The volume per atom and density of crystals of four elements

We calculated the volume per atom and density of 18 crystals of four elements with PBEsol in GPAW, and the results are listed below. The mean atomic mass is included for reference and follows from the formula alone.

```
crystal             volume per atom (Å³)  mean atomic mass (u)  density (g/cm³)
Ca2TiSnO6 (P4mm)                  12.446                    34              4.6
Li2InBiS4 (C2/m)                  19.586                    58              4.9
MgHgAsBr (R3m)                    29.971                    95              5.3
AlGa2InSb4 (Cm)                   30.062                    96              5.3
MgZnCd2Te4 (P3m1)                 32.246                   103              5.3
TiNbAl4Ni2 (Pmm2)                 14.239                    46              5.3
BaCd2AsP (P4mm)                   28.943                    94              5.4
K2AgBiSb2 (P-4m2)                 32.812                   106              5.4
GeSnTeS (R3m)                     24.901                    88              5.9
AlAuSeS (Cc)                      21.996                    84              6.3
LiLaCu4Ge4 (P4mm)                 17.052                    69              6.7
HfSiGe2O8 (C2/m)                   9.788                    40              6.8
SrTaNb2O6 (Amm2)                  12.536                    55              7.3
LaTi2BiO6 (P4/mmm)                12.143                    54              7.4
La2MoGeN4 (P-6m2)                 13.799                    63              7.6
CoRu3Si2Ge2 (Pm)                  13.502                    70              8.7
ZnCdCu2Ag2 (Imm2)                 15.843                    87              9.1
YGaRu3Bi (P-6m2)                  18.488                   112             10.0
```

The volume per atom ranges from 9.788 Å³ for HfSiGe2O8 up to 32.812 Å³ for K2AgBiSb2. A larger volume per atom mostly goes with a higher mean atomic mass here, although the trend is not strict.

Not every crystal fits, though. MgHgAsBr has a larger volume per atom than YGaRu3Bi (29.971 Å³ against 18.488 Å³), yet a lower mean atomic mass (95 u against 112 u). If we split the table, the 4 crystals that contain oxygen come to a mean volume per atom of 11.728 Å³, against 22.389 Å³ for all others. Not all of these crystals are known to be makeable. Calculations like these cannot show that, and some of the crystals exist only on paper.